## Calculated values of formation energy, band gap, effective hole mass and volume per atom for crystals of space group P6_3mc that contain sulfur

The formation energy, band gap, effective hole mass and volume per atom of 7 crystals of space group P6_3mc that contain sulfur were computed at the PBE level with VASP 6.6.1. The table below gives the results.

| crystal | formation energy (eV/atom) | band gap (eV) | hole mass (mₑ) | volume per atom (Å³) |
|---|---|---|---|---|
| Be2HgS3 | −0.6017 | 1.05 | 0.583 | 17.984 |
| ZnS | −0.8031 | 2.05 | 0.398 | 20.194 |
| Zn2HgS3 | −0.5420 | 0.64 | 0.305 | 22.283 |
| La4MgS6O | −2.2660 | 2.76 | 0.863 | 22.469 |
| MgS | −1.4202 | 3.36 | 0.769 | 23.049 |
| Mg2HgS3 | −0.9750 | 1.11 | 0.508 | 24.324 |
| CdS | −0.6340 | 1.05 | 0.308 | 26.166 |

Where the formation energy was higher, the band gap was usually smaller. Against this, ZnS had a higher formation energy than Mg2HgS3 (−0.8031 eV/atom and −0.9750 eV/atom), while its band gap was larger (2.05 eV and 1.11 eV). The densities here were likely slightly low, since PBE usually overestimates volumes a little.